**Minimum direct gaps for a set of crystals of four elements**

For 13 crystals of four elements, we calculated the minimum direct gaps using PBE as implemented in ABINIT, and the results are collected here. The crystal structures were relaxed beforehand with PBEsol. We list the mean atomic mass for reference. It follows from the formula.

```
crystal,structure,minimum direct gap (eV),mean atomic mass (u)
LiH2ClO,Cmcm,5.687,12
Na2NbNO6,R32,2.178,25
AlGa2BN4,P3m1,3.080,29
ZnAlGaO4,R3m,2.049,32
SrTi2SnO6,Fm-3m,1.602,40
SrCaNF,R3m,1.969,40
In2SiGeO7,Cm,2.566,40
AlInCu2O4,P2/m,1.135,42
YSc2InN4,P2/m,0.779,44
YSc2In2N5,Imm2,1.022,48
TaNbAg2O6,Fm-3m,1.767,59
Cs4HfPbCl12,R-3m,1.695,75
Ba2LaAg5Te6,C2/m,1.105,123
```

In this set, the minimum direct gap spans 0.779 eV (YSc2InN4) to 5.687 eV (LiH2ClO). The mean atomic mass and the minimum direct gap broadly move in opposite directions: where the mean atomic mass is higher, the minimum direct gap is mostly smaller. Compare TaNbAg2O6 and AlInCu2O4: the mean atomic mass is higher for TaNbAg2O6 (59 u against 42 u), while the minimum direct gap of TaNbAg2O6 is larger (1.767 eV against 1.135 eV).